# The distance to the site's neighbours and density of states near the Fermi level of point defects in crystals that contain molybdenum

Using PBEsol as implemented in the unnamed code, the distance to the site's neighbours and density of states near the Fermi level were computed for 13 point defects in crystals that contain molybdenum. The table summarizes these values.

```
crystal     crystal structure                                                                defect  mean distance to neighbours (Å)  DOS within 0.4 eV of the Fermi level (states/eV per atom)
Mo                        bcc                                                              3.12% Sr                           2.8174                                                       0.62
Mo3Ge                   Pm-3n                                            Sb-doped, cell of 32 atoms                           2.8052                                                       0.51
Nb4WMo3                P4/mmm                                            Ta-doped, cell of 32 atoms                           2.7965                                                       0.73
W7Mo                    P-4m2                                                              3.57% Mn                           2.7640                                                       0.50
W4Mo                     Fmmm                                            Mn-doped, cell of 35 atoms                           2.7083                                                       0.56
WMo                      Pmm2                                             V-doped, cell of 32 atoms                           2.7026                                                       0.54
TaMo3Se8                    –                                     Sb-doped, sheet, cell of 36 atoms                           2.6922                                                       0.34
W3Mo2                  I4/mmm                                            Cr-doped, cell of 25 atoms                           2.6869                                                       0.55
MoSn3O8                  Cmmm                                                               3.12% P                           2.4110                                                       0.24
Mo3P2C                    R32                                                              8.33% Ta                           2.3973                                                       0.41
AlMoB                    Cmcm                                                                 10% W                           2.3424                                                       0.22
HfNb3Mo2N6               P3m1                                            Cr-doped, cell of 48 atoms                           2.2079                                                       0.39
MoN                  P6_3/mmc  Mn-doped, −0.8% biaxial strain in the (0001) plane, cell of 32 atoms                           2.1331                                                       0.42
```

In this set, Mo with 3.12% Sr stands at the top in distance to the site's neighbours, with 2.8174 Å, and Mn-doped MoN at the bottom, with 2.1331 Å. As a rule, though not without exceptions, the crystals whose distance to the site's neighbours is larger are also those whose density of states near the Fermi level is higher. Not every pair follows this rule. With 2.4110 Å against 2.1331 Å, MoSn3O8 with 3.12% P has a larger distance to the site's neighbours than Mn-doped MoN, but its density of states near the Fermi level is lower: 0.24 states/eV per atom compared with 0.42 states/eV per atom. The same kind of departure appears when Sb-doped Mo3Ge is compared with Mn-doped W4Mo. At 2.8052 Å, the distance to the site's neighbours of Sb-doped Mo3Ge is larger than that of Mn-doped W4Mo, which is 2.7083 Å, but the density of states near the Fermi level of Sb-doped Mo3Ge, at 0.51 states/eV per atom, is lower than the value of 0.56 states/eV per atom for Mn-doped W4Mo. A similar distance to the site's neighbours does not guarantee a similar density of states near the Fermi level. For Sb-doped TaMo3Se8 the two values are 2.6922 Å and 0.34 states/eV per atom, and for Cr-doped W3Mo2 they are 2.6869 Å and 0.55 states/eV per atom. Of the crystals listed, 5 contain tungsten. Their mean distance to the site's neighbours is 2.7317 Å, while the mean for all others is 2.4758 Å.